Results for crystals of space group P31m that contain tin: lattice parameter a, longitudinal speed of sound and Poisson's ratio

This table holds lattice parameter a, longitudinal speed of sound and Poisson's ratio of 7 crystals of space group P31m that contain tin, each computed with GFN1-xTB using tblite 0.8.0.

<table>
<tr><th>crystal</th><th>a (Å)</th><th>longitudinal speed of sound (km/s)</th><th>Poisson's ratio</th></tr>
<tr><td>Si5SnC6</td><td>5.5074</td><td>9.40</td><td>0.25</td></tr>
<tr><td>Si6Ge5Sn</td><td>7.0066</td><td>5.74</td><td>0.30</td></tr>
<tr><td>Si2GeSn</td><td>7.1312</td><td>5.38</td><td>0.32</td></tr>
<tr><td>Si5Ge4Sn3</td><td>7.1768</td><td>4.87</td><td>0.33</td></tr>
<tr><td>SiGe8Sn3</td><td>7.2242</td><td>4.41</td><td>0.33</td></tr>
<tr><td>Si6GeSn5</td><td>7.3020</td><td>4.88</td><td>0.35</td></tr>
<tr><td>SiGe6Sn5</td><td>7.3378</td><td>4.35</td><td>0.33</td></tr>
</table>

The lattice parameter a tends to fall as the longitudinal speed of sound rises, with some exceptions. The comparison between Si6GeSn5 and Si5Ge4Sn3 breaks the pattern. The longitudinal speed of sound is 4.88 km/s for Si6GeSn5 and 4.87 km/s for Si5Ge4Sn3, but the lattice parameter a of Si6GeSn5, 7.3020 Å, is larger than the 7.1768 Å found for Si5Ge4Sn3. Of all entries, SiGe6Sn5 has the largest lattice parameter a at 7.3378 Å, while Si5SnC6 has the smallest at 5.5074 Å.